**Table of distance to the site's neighbours, density of states near the Fermi level and change in volume per atom for point defects in crystals that contain titanium**

Calculations with rev-vdW-DF2 in VASP gave the distance to the site's neighbours, density of states near the Fermi level and change in volume per atom listed here for 11 point defects in crystals that contain titanium.

| crystal | crystal structure | defect | mean distance to neighbours (Å) | DOS within 0.4 eV of the Fermi level (states/eV per atom) | change in volume (%) |
|---|---|---|---|---|---|
| HfTiSe2S2 | P2/m | Al-doped, cell of 24 atoms | 2.4991 | 0.22 | −0.319 |
| Zr2TiSe6 | C2/m | La-doped, cell of 27 atoms | 2.9145 | 0.26 | 3.029 |
| Ti2SnS6 | P-31m | Bi-doped, cell of 27 atoms | 2.6974 | 0.34 | 3.836 |
| TiSe2 | CdI2 type | As-doped, cell of 27 atoms | 2.5554 | 0.35 | −0.818 |
| TiPbSe2S2 | P3m1 | Sb-doped, cell of 24 atoms | 2.6285 | 0.41 | −0.113 |
| ZrTiSeS3 | P3m1 | Bi-doped, cell of 24 atoms | 3.1057 | 0.43 | 0.380 |
| Ti2TaMoSe8 | Pmm2 | Mn-doped, cell of 24 atoms | 2.4989 | 0.46 | −1.377 |
| TiMo3Te6Se2 | P3m1 | 11.1% Sb | 3.0226 | 0.47 | 2.949 |
| TiMoTe2S2 | P-6m2 | 25% Bi | 2.7226 | 0.62 | 7.129 |
| TiCl3 | R-3 | 12.5% Co | 2.4205 | 0.64 | −1.082 |
| Ti | P6/mmm | 5.56% Sc | 2.8949 | 1.19 | 1.623 |

As a tendency, crystals with a larger distance to the site's neighbours also showed a larger change in volume per atom. A counterexample was Bi-doped ZrTiSeS3 compared with Bi-doped Ti2SnS6. Its distance to the site's neighbours of 3.1057 Å exceeded the 2.6974 Å of Bi-doped Ti2SnS6, but its change in volume per atom of 0.380 % was smaller than the 3.836 % of Bi-doped Ti2SnS6. For the crystals that contain selenium, 7 in all, the mean change in volume per atom came to 0.533 %. The others averaged 2.877 %. For change in volume per atom, the extremes were TiMoTe2S2 with 25% Bi at 7.129 % and Mn-doped Ti2TaMoSe8 at −1.377 %.